Crystals that contain chlorine: computed density and band gap

Below you will find density and band gap of 10 crystals that contain chlorine. The numbers come from r2SCAN+rVV10 calculations run in the unnamed code. Keep in mind that the mean atomic mass is taken from the formula rather than calculated.

| crystal | structure | density (g/cm³) | mean atomic mass (u) | band gap (eV) |
|---|---|---|---|---|
| Tl2SnCl6 | Fm-3m | 5.1 | 82.24 | 2.81 |
| SrBiClO2 | Cmcm | 6.2 | 72.81 | 3.85 |
| HfCl4 | P2/c | 4.0 | 64.06 | 4.31 |
| K2PtCl4 | P4/mmm | 3.5 | 59.30 | 2.07 |
| ZnCl2 | R-3m | 3.6 | 45.43 | 4.96 |
| KMnCuCl6 | P312 | 2.7 | 41.14 | 0.00 |
| MnCl3 | P3_212 | 2.9 | 40.32 | 0.41 |
| Sc2CCl2 | P-3m1 | 3.2 | 34.56 | 1.09 |
| Na2Li4MnCl8 | I4/mmm | 2.3 | 27.49 | 3.55 |
| Li5BrCl4 | I4/mmm | 2.5 | 25.64 | 6.65 |

In most cases a higher density goes along with a higher mean atomic mass. Sc2CCl2 and KMnCuCl6 are a case where it does not hold. Sc2CCl2 has 3.2 g/cm³ for density and KMnCuCl6 has 2.7 g/cm³, yet the mean atomic mass of Sc2CCl2 is lower, at 34.56 u against 41.14 u. For KMnCuCl6, the larger volume per atom (25.218 Å³, versus 18.035 Å³ for Sc2CCl2) is what makes it less dense, even though its atoms are heavier on average. Taking the 3 crystals that contain manganese as one group, their mean density is 2.6 g/cm³, while the rest of the table averages 4.0 g/cm³.